We calculate volume per atom and density for 10 crystals that contain beryllium with PBE, running VASP, and list the results below. The mean atomic mass follows from the formula of each crystal and is no output of the calculations. With PBE, volumes are usually a little larger than measured, so densities are a little too low.

```
crystal            volume per atom (Å³)  density (g/cm³)  mean atomic mass (u)
Be2H (CdI2 type)                   6.67             1.58                  6.34
BeH2 (P1)                          8.55             0.71                  3.68
BeWN4 (I4_1/a)                     8.73             7.89                 41.48
Be4Se (P-43m)                     12.80             2.98                 23.00
NaBe5H (Cm)                       12.88             1.27                  9.87
NaBeF3 (Pmc2_1)                   15.01             1.97                 17.80
Be2S3 (P1)                        16.00             2.37                 22.84
Mg3Be (P1)                        18.63             1.83                 20.48
Be2CdSe3 (Cmc2_1)                 20.73             4.90                 61.22
BeCd4Te (P3m1)                    24.35             6.66                 97.71
```

The mean atomic mass and the density tend to rise together here: a higher mean atomic mass usually comes with a higher density. Compare NaBe5H with Be2H: the mean atomic mass of NaBe5H is higher (9.87 u against 6.34 u), and still its density is lower, at 1.27 g/cm³ against 1.58 g/cm³. NaBe5H has heavier atoms than Be2H and still comes out less dense. Its atoms take up 12.88 Å³ each, against 6.67 Å³ in Be2H. Since density is mean atomic mass over volume per atom, the extra room decides the comparison.